Here we turn to 6 point defects in crystals that contain nickel. Their substitution energy, change in volume per atom, distance to the site's neighbours and density of states near the Fermi level, as calculated with r2SCAN+rVV10 in the unnamed plane-wave code, are listed in the table that follows.

```
crystal    crystal structure                      defect  substitution energy (eV)  change in volume (%)  mean distance to neighbours (Å)  DOS within 0.4 eV of the Fermi level (states/eV per atom)
NiSi2               fluorite  Zr-doped, cell of 24 atoms                       3.0                  6.16                            2.624                                                       0.35
AlNi               CsCl type  Hf-doped, cell of 32 atoms                       3.1                  4.33                            2.679                                                       0.52
CaAl2Ni3              P6/mmm  Ba-doped, cell of 36 atoms                       1.3                  1.91                            3.232                                                       0.42
Ni                       fcc  Re-doped, cell of 27 atoms                       0.5                  1.50                            2.466                                                       1.17
In2Ni3Se2               R-3m  Fe-doped, cell of 28 atoms                       0.5                  1.03                            2.323                                                       0.42
AlGa8Ni6                 R-3  Ge-doped, cell of 30 atoms                       0.4                  0.01                            2.383                                                       0.26
```

In most cases, a crystal with a larger change in volume per atom also has a higher substitution energy, though this should be read as a tendency rather than a strict rule. Zr-doped NiSi2 is one case that doesn't fit. Its change in volume per atom of 6.16 % is larger than the 4.33 % of Hf-doped AlNi. Its substitution energy of 3.0 eV is lower than the 3.1 eV of Hf-doped AlNi. In the table, Zr-doped NiSi2 has the largest change in volume per atom and Ge-doped AlGa8Ni6 the smallest, with values of 6.16 % and 0.01 % respectively. The defect energies are for neutral defects, with atoms exchanged with the pure elements.